# Calculated density of states near the Fermi level, density and volume per atom for crystals that contain tungsten

This table covers 11 crystals that contain tungsten and gives density of states near the Fermi level, density and volume per atom for each. The values come from r2SCAN calculations run in VASP. Not every crystal here is known to be makeable. Calculations of this kind cannot tell, and some exist only on paper.

| crystal | structure | DOS within 0.2 eV of the Fermi level (states/eV per atom) | density (g/cm³) | volume per atom (Å³) |
|---|---|---|---|---|
| Sr2CuWO6 | I4/m | 0.29 | 6.89 | 12.5 |
| TiWMoSi3 | Amm2 | 0.14 | 8.00 | 14.3 |
| ZrTiW2C4 | C2/m | 0.30 | 10.54 | 10.9 |
| AlCuW | Imma | 0.28 | 11.38 | 13.3 |
| HfWO4 | P4/mmm | 0.69 | 11.49 | 10.3 |
| HfVWC3 | P3m1 | 0.40 | 11.80 | 10.5 |
| Co3Ni3PtW | P-4m2 | 0.78 | 12.80 | 11.9 |
| VW2N3 | Amm2 | 0.50 | 13.11 | 9.7 |
| WMo2 | C2/m | 0.49 | 13.17 | 15.8 |
| HfW | R-3m | 1.27 | 16.14 | 18.6 |
| W6Mo | R-3 | 0.39 | 17.85 | 15.9 |

Density and density of states near the Fermi level go together, as a rule. A higher density mostly comes with a higher density of states near the Fermi level. Compare W6Mo with HfWO4. The density is 17.85 g/cm³ for W6Mo and 11.49 g/cm³ for HfWO4. The density of states near the Fermi level is 0.39 states/eV per atom and 0.69 states/eV per atom. So W6Mo has the higher density and yet the lower density of states near the Fermi level. WMo2 and Co3Ni3PtW likewise go against the tendency. With 13.17 g/cm³, WMo2 has the higher density of the two. Co3Ni3PtW has 12.80 g/cm³. Yet the density of states near the Fermi level of WMo2, 0.49 states/eV per atom, is lower than that of Co3Ni3PtW, 0.78 states/eV per atom. W6Mo has the highest density in the table, 17.85 g/cm³. Sr2CuWO6 has the lowest density, 6.89 g/cm³.